GPAW 26.7.0 was used to calculate the density and lattice parameter a of 12 crystals of space group P-43m that contain carbon with r2SCAN, and the results were entered in the table.

```
crystal  density (g/cm³)  a (Å)
Si3C5                3.3   4.19
SiSn3C4              6.2   4.86
Si4Ge3C              3.9   5.26
Ta3SiC4              9.8   4.72
Si4GeC3              3.6   4.67
Si3SnC4              4.5   4.53
GeSn3C4              6.6   4.92
Sn3C5                6.7   4.69
Si7C                 2.5   5.18
Ga4C                 6.0   4.31
Ge7C                 5.5   5.41
SnC7                 5.2   4.01
```

The largest lattice parameter a was calculated for Ge7C, at 5.41 Å, and the smallest lattice parameter a for SnC7, at 4.01 Å. The lattice parameter a and the density showed no evident connection among these crystals.